For 12 crystals of space group I4/mmm, the table reports the basal-plane product of resistivity and mean free path and volume per atom. These are calculated values: VASP 6.6.1 was used with PBEsol throughout.

| crystal | basal-plane product of resistivity and mean free path (×10⁻¹⁶ Ω m²) | volume per atom (Å³) |
|---|---|---|
| BaPd2As2 | 17.1 | 20.780 |
| ZnCu2P2 | 9.2 | 14.249 |
| TiGe2 | 8.4 | 16.722 |
| Ti3Ru2 | 10.1 | 14.467 |
| TiIn2 | 21.4 | 20.599 |
| Cu3Sn | 9.0 | 13.820 |
| Al3Ni | 7.1 | 13.895 |
| Al4Co | 9.3 | 14.310 |
| Hf2TiCN2 | 7.9 | 11.004 |
| TaAu2 | 12.4 | 16.957 |
| LiTi2 | 14.5 | 17.700 |
| Al2CuAg2 | 11.7 | 14.845 |

There is a tendency, with some exceptions, for the volume per atom to be larger in crystals where the basal-plane product of resistivity and mean free path is larger. Al4Co and TiGe2 go against this tendency. The basal-plane product of resistivity and mean free path of Al4Co (9.3 ×10⁻¹⁶ Ω m²) is larger than that of TiGe2 (8.4 ×10⁻¹⁶ Ω m²), yet its volume per atom (14.310 Å³) is smaller than the volume per atom of TiGe2 (16.722 Å³). Of all crystals in the table, TiIn2 has the largest basal-plane product of resistivity and mean free path (21.4 ×10⁻¹⁶ Ω m²) and Al3Ni the smallest (7.1 ×10⁻¹⁶ Ω m²).